### Crystals that contain magnesium: band gaps from calculation

For 11 crystals that contain magnesium, the band gaps were computed with LDA in SIESTA 5.4.2, and the results appear in the table. The atomic positions and cells came from an earlier relaxation with PBE+D3(BJ). The column of mean atomic masses derived from the formulas, not from the calculations.

| crystal | structure | mean atomic mass (u) | band gap (eV) |
|---|---|---|---|
| Mg2CuHgO4 | R3m | 47 | 0.000 |
| MgCuO2 | Amm2 | 30 | 0.000 |
| MgTiP2Se6 | C2 | 61 | 0.000 |
| MgTiP2Te6 | C2 | 90 | 0.000 |
| MgCuBr3Cl | Cm | 61 | 0.000 |
| MgHgSe2 | P-6m2 | 96 | 0.273 |
| MgCdSnO3 | P4mm | 51 | 0.844 |
| MgSnO2 | P4mm | 44 | 1.437 |
| MgSnO2 | Imma | 44 | 1.538 |
| MgAu2SiS4 | Pmn2_1 | 72 | 1.707 |
| CaMgCl4 | P2/m | 34 | 4.720 |

For the 3 crystals that contain copper, the average band gap was 0.000 eV. The remaining crystals averaged 1.315 eV. Across these crystals, the mean atomic mass and the band gap appeared to vary independently.